Table of minimum optical phonon frequency and effective hole mass for crystals of space group P4mm

The following minimum optical phonon frequency and effective hole mass of 6 crystals of space group P4mm come from calculations I ran in VASP 6.6.1 with PBE. I did not calculate the mean atomic mass. It follows from the chemical formula.

```
crystal    min. optical phonon at Γ (cm⁻¹)  hole mass (mₑ)  mean atomic mass (u)
YSc2InN4                               104             0.4                 43.71
LiBiSe2                                 48             0.2                 93.47
Mg2ZnCdS4                              -66             0.5                 44.33
Li2Be2GeS                             -100             0.5                 22.77
YSc2GaN4                              -172             0.4                 38.07
YSc2AlN4                              -224             0.5                 32.73
```

Of all entries, YSc2InN4 shows the highest minimum optical phonon frequency (104 cm⁻¹) and YSc2AlN4 the lowest (-224 cm⁻¹). I see a general tendency for mean atomic mass and minimum optical phonon frequency to increase together. LiBiSe2 and YSc2InN4 go against this: LiBiSe2 has the higher mean atomic mass of the two (93.47 u against 43.71 u), yet its minimum optical phonon frequency is lower (48 cm⁻¹ against 104 cm⁻¹). YSc2InN4 and Mg2ZnCdS4 have nearly the same mean atomic mass (43.71 u and 44.33 u) but clearly different minimum optical phonon frequency (104 cm⁻¹ and -66 cm⁻¹). The series YSc2AlN4 -224 cm⁻¹, YSc2GaN4 -172 cm⁻¹, YSc2InN4 104 cm⁻¹ changes only one element, down the group, and the minimum optical phonon frequency increases each time. Where the table gives a negative phonon frequency, the frequency is imaginary. In that case I regard the structure as unstable in this form.